For 19 crystals of space group Cc that contain phosphorus, the mean nearest-neighbour distance and band gap were computed with r2SCAN, using VASP. The results are given in the table. The mean atomic mass is included for reference. It is fixed by the formula, not computed.

| crystal | mean atomic mass (u) | mean nearest-neighbour distance (Å) | band gap (eV) |
|---|---|---|---|
| Nb3AsP2 | 69 | 2.5383 | 0.000 |
| Nb2AsP | 73 | 2.5574 | 0.000 |
| CdSnAsP | 84 | 2.5616 | 0.342 |
| ZnSnSbP | 84 | 2.4861 | 0.529 |
| CdGeAsP | 73 | 2.4203 | 0.629 |
| In3AsP2 | 80 | 2.5701 | 0.705 |
| ZnSnAsP | 72 | 2.4360 | 0.764 |
| Si5GeP8 | 33 | 2.2352 | 0.789 |
| GaIn2AsP2 | 73 | 2.4470 | 0.969 |
| Zn2P3C2N | 33 | 1.6360 | 1.163 |
| Ga2InAsP2 | 65 | 2.4128 | 1.330 |
| Ga3As2P | 65 | 2.3930 | 1.393 |
| Al3BP4 | 27 | 2.1743 | 1.448 |
| CdSiAsP | 62 | 2.3597 | 1.465 |
| Ga3P2N | 48 | 2.1026 | 1.473 |
| Ga3AsP2 | 58 | 2.3721 | 1.763 |
| AlGa2P3 | 43 | 2.3601 | 1.892 |
| AlIn2P3 | 58 | 2.4248 | 1.894 |
| Al3GaP4 | 34 | 2.3666 | 1.916 |

- The series CdSiAsP 1.465 eV, CdGeAsP 0.629 eV, CdSnAsP 0.342 eV replaces one element by the next one down its group each time. The band gap goes down at each step.
- Crystals with a larger band gap mostly have a lower mean atomic mass, though this is a tendency and not a strict rule.
- CdSiAsP and Si5GeP8 go against this trend. CdSiAsP has the larger band gap of the two (1.465 eV against 0.789 eV), yet its mean atomic mass (62 u) is higher than that of Si5GeP8 (33 u).
- If we separate out the 4 crystals that contain aluminium, their mean band gap comes to 1.787 eV, against 0.888 eV for the rest.
- With band gaps of 1.894 eV and 1.916 eV, AlIn2P3 and Al3GaP4 are hardly different in this respect. Their mean atomic masses, 58 u and 34 u, are clearly apart.